## Films with (110) faces compared by mean nearest-neighbour distance and minimum direct gap

This table covers 18 films with (110) faces. It shows mean nearest-neighbour distance and minimum direct gap. Each value is a PBE result from GPAW.

| crystal | crystal structure | film | mean nearest-neighbour distance (Å) | minimum direct gap (eV) |
|---|---|---|---|---|
| LiI(110) | rock salt | 10.6 Å | 2.86 | 3.60 |
| BeS(110) | zinc blende | 10.3 Å | 2.07 | 3.50 |
| BN(110) | zinc blende | 7.7 Å | 1.52 | 3.06 |
| CsKSnCl6(110) | F-43m | 3.7 Å | 2.67 | 3.02 |
| MgTe(110) | zinc blende | 4.6 Å | 2.74 | 2.90 |
| LiBiI4(110) | Imma | 12.5 Å | 2.92 | 1.95 |
| PbS(110) | rock salt | 4.2 Å | 2.73 | 1.92 |
| Cs2PbCl6(110) | Fm-3m | 7.7 Å | 2.80 | 1.67 |
| ZnSe(110) | – | 12 Å, Se at the surface | 2.44 | 1.65 |
| ZnTe(110) | zinc blende | 19.7 Å | 2.65 | 1.41 |
| CdS(110) | zinc blende | 14.5 Å | 2.52 | 1.41 |
| CdSe(110) | zinc blende | 8.7 Å | 2.62 | 1.35 |
| SnS(110) | Pnma | 7.6 Å | 2.59 | 1.08 |
| BSb(110) | – | 8 Å, Sb at the surface | 2.24 | 0.94 |
| Al3SbAs2(110) | – | 12 Å, Sb at the surface | 2.48 | 0.91 |
| InP(110) | zinc blende | 16.8 Å | 2.56 | 0.90 |
| GaSb(110) | zinc blende | 8.8 Å | 2.68 | 0.86 |
| CuInS2(110) | I-42d | 7.9 Å | 2.32 | 0.68 |

Knowing the minimum direct gap of a crystal here does not help predict its mean nearest-neighbour distance. Compare BN(110) with CsKSnCl6(110). Their minimum direct gap values, 3.06 eV and 3.02 eV, nearly match. Their mean nearest-neighbour distance values, 1.52 Å and 2.67 Å, clearly do not. At the top of the range is LiBiI4(110), with the largest mean nearest-neighbour distance: 2.92 Å. At the bottom is BN(110), with 1.52 Å.